### Table of net spin moment per atom, work function and density of states near the Fermi level for films with (110) faces

This file holds net spin moment per atom, work function and density of states near the Fermi level for 13 films with (110) faces. The values come from PBEsol calculations run in SIESTA 5.4.2. Structure relaxation was done with PBE prior to the calculations listed here.

| crystal | crystal structure | film | net moment per atom (μB) | work function (eV) | DOS within 0.2 eV of the Fermi level (states/eV per atom) |
|---|---|---|---|---|---|
| Ni(110) | fcc | 6.2 Å | 0.72 | 4.21 | 1.9 |
| CoNiSi(110) | half-Heusler | 3.8 Å | 0.46 | 4.23 | 1.6 |
| Co2PdPt(110) | Pmmm | 4.4 Å | 1.21 | 5.10 | 1.4 |
| Ni3Pt2Si(110) | – | 12 Å, Si at the surface | 0.17 | 4.41 | 1.2 |
| BeCo(110) | CsCl type | 9.2 Å | 0.26 | 4.91 | 1.1 |
| AlFe(110) | CsCl type | 4.1 Å | 1.11 | 4.29 | 0.9 |
| VAu4(110) | I4/m | 9.2 Å | 0.51 | 4.91 | 0.9 |
| FeNi(110) | P4/mmm | 8.9 Å | 1.71 | 4.36 | 0.9 |
| MnPtSb(110) | half-Heusler | 4.4 Å | 1.40 | 4.32 | 0.7 |
| MnFeCoNi(110) | P4mm | 8.2 Å | 2.20 | 4.48 | 0.7 |
| VCrBC(110) | – | 8 Å, Cr at the surface | 0.01 | 4.85 | 0.7 |
| HfGa2Co3(110) | – | 12 Å, Hf at the surface | 0.00 | 3.81 | 0.6 |
| MnGa(110) | P4/mmm | 15.3 Å | 1.38 | 4.46 | 0.6 |

Among these crystals, the net spin moment per atom of MnFeCoNi(110) is largest, at 2.20 μB. The net spin moment per atom of HfGa2Co3(110) is smallest, at 0.00 μB. The work function does not follow the net spin moment per atom in any clear way in these data. Of the crystals listed, 3 contain iron. On average their net spin moment per atom is 1.67 μB. The other crystals average 0.61 μB.